Table of crystals that contain ruthenium with Young's modulus and longitudinal speed of sound

The table lists Young's modulus and longitudinal speed of sound for 15 crystals that contain ruthenium. I calculated all values with PBE in the unnamed plane-wave code.

```
crystal              structure  Young's modulus (GPa)  longitudinal speed of sound (km/s)
RhRu3                    P-6m2                 421.15                                 6.5
NiRu5                   Pmn2_1                 383.71                                 6.5
RuP2                      Pnnm                 334.76                                 7.8
RuAs2                     Pnnm                 258.06                                 6.0
Al2Ru                     Fddd                 257.49                                 7.1
Ba2TiRuO6               P4/mmm                 232.59                                 6.5
RuMo3                    Fm-3m                 229.85                                 6.0
NbRuO4                    Cmmm                 211.88                                 7.3
RuTe2                     Pa-3                 187.96                                 5.0
TaRuSb            half-Heusler                 186.44                                 4.9
Ti3Ta3Cu2Ru4             P-3m1                 182.39                                 5.2
NbRuSb            half-Heusler                 175.19                                 5.4
RuPbO3        cubic perovskite                 162.40                                 5.1
VRuSb             half-Heusler                 129.41                                 5.2
Hf3Ru2                  P6_3/m                  90.56                                 3.9
```

The Young's modulus and the longitudinal speed of sound tend to rise together in this table. Compare RuAs2 and NbRuO4. The Young's modulus of RuAs2 is higher (258.06 GPa against 211.88 GPa), but its longitudinal speed of sound, 6.0 km/s, is lower than that of NbRuO4, 7.3 km/s. The Young's modulus increases steadily along VRuSb 129.41 GPa, NbRuSb 175.19 GPa, TaRuSb 186.44 GPa, where only one element changes, down its group.